### Computed mean nearest-neighbour distance and band gap for crystals that contain gallium

Calculated mean nearest-neighbour distance and band gap (method PBEsol, code ABINIT) are tabulated for 14 crystals that contain gallium.

```
crystal     structure  mean nearest-neighbour distance (Å)  band gap (eV)
Ba2TaGaO6       Fm-3m                               2.1640          3.996
ScGaO3            R32                               1.9905          3.870
AlGa2N3         P-3m1                               2.0742          1.569
ScGaN2           R-3m                               2.1638          1.370
Al2GaAs3         P3m1                               2.4544          1.063
Y5GaN6          P-6m2                               2.2490          0.972
YScGaN3          P3m1                               2.2377          0.724
GaInN2            R3m                               1.9949          0.163
Al2GaP2N         P3m1                               2.1521          0.000
Ga4SbN3        P6_3mc                               2.0642          0.000
Al2Ga2Sb3P       Amm2                               2.5135          0.000
GaP         NiAs type                               2.5561          0.000
GaSiPbH          P3m1                               2.0918          0.000
GaInAsN          P3m1                               2.1321          0.000
```

In this set, knowing the band gap gives no useful indication of the mean nearest-neighbour distance. Of all entries, the mean nearest-neighbour distance is largest for GaP, at 2.5561 Å, and smallest for ScGaO3, at 1.9905 Å.